For 9 crystals of three elements, the table gives elastic constant C12, minimum direct gap and effective electron mass as calculated with BEEF-vdW in VASP.

```
crystal         structure  C12 (GPa)  minimum direct gap (eV)  electron mass (mₑ)
NaBeBi           P6_3/mmc      26.20                     0.70                0.09
ScAuTe2              R-3m      18.08                     0.77                0.26
Sr2PbO4            I4/mmm      31.18                     1.51                0.42
HfSiS4           I4_1/amd      29.34                     1.93                0.35
ScAuO2               R-3m      63.89                     2.23                0.62
LiGaS2              I-42d      28.50                     3.00                0.39
YGaO3    cubic perovskite     109.24                     3.46                0.53
LuGaO3   cubic perovskite     111.77                     3.89                0.52
Sr2SiO4            I4/mmm      81.82                     4.65                0.39
```

A higher elastic constant C12 tends to go with a larger minimum direct gap. Against this tendency, Sr2PbO4 has a higher elastic constant C12 than LiGaS2 (31.18 GPa against 28.50 GPa) and yet a smaller minimum direct gap (1.51 eV against 3.00 eV). LuGaO3 has the highest elastic constant C12, 111.77 GPa, and ScAuTe2 the lowest, 18.08 GPa. Averaged over the 5 crystals that contain oxygen, the elastic constant C12 is 79.58 GPa, against 25.53 GPa for the others.